For 11 crystals that contain selenium I ran PBEsol+D3(BJ) calculations in GPAW. The table shows the resulting effective hole mass, effective electron mass and density.

| crystal | structure | hole mass (mₑ) | electron mass (mₑ) | density (g/cm³) |
|---|---|---|---|---|
| Li2Ga2TeSe3 | C2 | 0.4 | 0.23 | 4.547 |
| Zn2CdSeS2 | P3m1 | 0.3 | 0.13 | 5.004 |
| CaZn2SeS2 | P3m1 | 0.5 | 0.17 | 3.800 |
| Zn4TeSe2S | P3m1 | 0.3 | 0.12 | 5.439 |
| Ga2SeS | P6_3mc | 0.3 | 0.44 | 4.747 |
| BeCdSeS | P3m1 | 0.4 | 0.16 | 4.870 |
| MgZn2SeS2 | P3m1 | 0.3 | 0.17 | 3.973 |
| Al2SeS | P6_3mc | 0.4 | 0.46 | 3.115 |
| ZnAlAsSe | R3m | 0.2 | 0.12 | 4.647 |
| MgSe | zinc blende | 0.5 | 0.19 | 3.382 |
| AlHgAsSe | R3m | 0.1 | 0.04 | 6.398 |

In general, the effective electron mass goes down as the density goes up. Where the density is higher, the effective electron mass tends to be smaller. One case that doesn't fit is Ga2SeS compared with CaZn2SeS2. The density of Ga2SeS is 4.747 g/cm³ and that of CaZn2SeS2 is 3.800 g/cm³, but the effective electron mass of Ga2SeS (0.44 mₑ) is larger than the 0.17 mₑ of CaZn2SeS2. I get the highest density for AlHgAsSe, 6.398 g/cm³, and the lowest density for Al2SeS, 3.115 g/cm³.